# Sheets that contain selenium, electron affinity and ionisation energy

For 12 sheets that contain selenium I ran rVV10 calculations in the unnamed plane-wave code to get the electron affinity and ionisation energy. The values are in the table.

| crystal | form | electron affinity (eV) | ionisation energy (eV) |
|---|---|---|---|
| ZrSeS | single layer | 5.3 | 6.1 |
| HfTiSe2S2 | 3 layers | 5.6 | 5.7 |
| InSe | 3 layers | 5.1 | 5.6 |
| Bi2Se3 | 2 layers | 4.6 | 5.5 |
| Nb3ReSe8 | single layer | 5.4 | 5.5 |
| Al2Se5 | 4 layers | 4.2 | 5.4 |
| Sb2Se3 | single layer | 4.7 | 5.4 |
| WSe2 | 3 layers | 3.9 | 5.0 |
| PtSe2 | 3 layers | 5.0 | 5.0 |
| BiSe2 | 3 layers | 4.3 | 5.0 |
| SbSe2 | 2 layers | 4.3 | 5.0 |
| SnSe | 3 layers | 3.8 | 4.6 |

HfTiSe2S2 has the largest electron affinity in the table (5.6 eV), and SnSe has the smallest electron affinity (3.8 eV). I see a tendency for the ionisation energy to be higher where the electron affinity is larger. I note PtSe2 as an exception. Against Al2Se5, it has the larger electron affinity (5.0 eV against 4.2 eV), while its ionisation energy is lower (5.0 eV against 5.4 eV).